Results for crystals of three elements: Poisson's ratio and effective electron mass

This table contains Poisson's ratio and effective electron mass of 6 crystals of three elements, computed at the PBEsol level with GPAW.

\begin{tabular}{lrrr}
\hline
crystal & structure & Poisson's ratio & electron mass (mₑ) \\
\hline
LaYO3 & P3m1 & 0.3641 & 0.98 \\
ZrGeO4 & I-4m2 & 0.3610 & 0.61 \\
CsLuF4 & R-3m & 0.3048 & 0.45 \\
Li6ZnS4 & P6\_3mc & 0.3515 & 0.35 \\
AlB2As3 & Imm2 & 0.2147 & 0.33 \\
Zn2TeS & P-4m2 & 0.3037 & 0.12 \\
\hline
\end{tabular}

Where the Poisson's ratio is higher, the effective electron mass is usually larger too. Not all crystals follow this pattern. For Li6ZnS4, the Poisson's ratio is 0.3515 and thus higher than the 0.3048 of CsLuF4, while the effective electron mass of Li6ZnS4 (0.35 mₑ) is smaller than that of CsLuF4 (0.45 mₑ). A similar Poisson's ratio, 0.3641 for LaYO3 and 0.3610 for ZrGeO4, is accompanied by a clearly different effective electron mass: 0.98 mₑ and 0.61 mₑ respectively. The Poisson's ratio ranges from 0.2147 for AlB2As3 to 0.3641 for LaYO3.